### Computed density of states near the Fermi level, lattice parameter a and band gap of crystals of space group R3m that contain sulfur

Using SIESTA 5.4.2 and vdW-DF-C09, we determined the density of states near the Fermi level, lattice parameter a and band gap of 8 crystals of space group R3m that contain sulfur. The table summarizes these results.

| crystal | DOS within 0.2 eV of the Fermi level (states/eV per atom) | a (Å) | band gap (eV) |
|---|---|---|---|
| SnSeS | 0.36 | 3.77 | 0.0 |
| NbTeS | 1.09 | 3.49 | 0.0 |
| Cu5SeS4 | 0.79 | 3.64 | 0.0 |
| FeSnS3 | 0.85 | 3.52 | 0.0 |
| In2Ge2Te4S | 0.28 | 4.17 | 0.0 |
| MnSnS3 | 0.44 | 3.54 | 0.0 |
| NbSeS | 0.92 | 3.37 | 0.0 |
| NiSnS3 | 0.48 | 3.57 | 0.0 |

The data showed a general tendency for the lattice parameter a to be smaller where the density of states near the Fermi level was higher. The comparison of Cu5SeS4 with MnSnS3 ran counter to this: a density of states near the Fermi level of 0.79 states/eV per atom against 0.44 states/eV per atom came with a lattice parameter a of 3.64 Å against 3.54 Å, so the lattice parameter a of Cu5SeS4 was larger.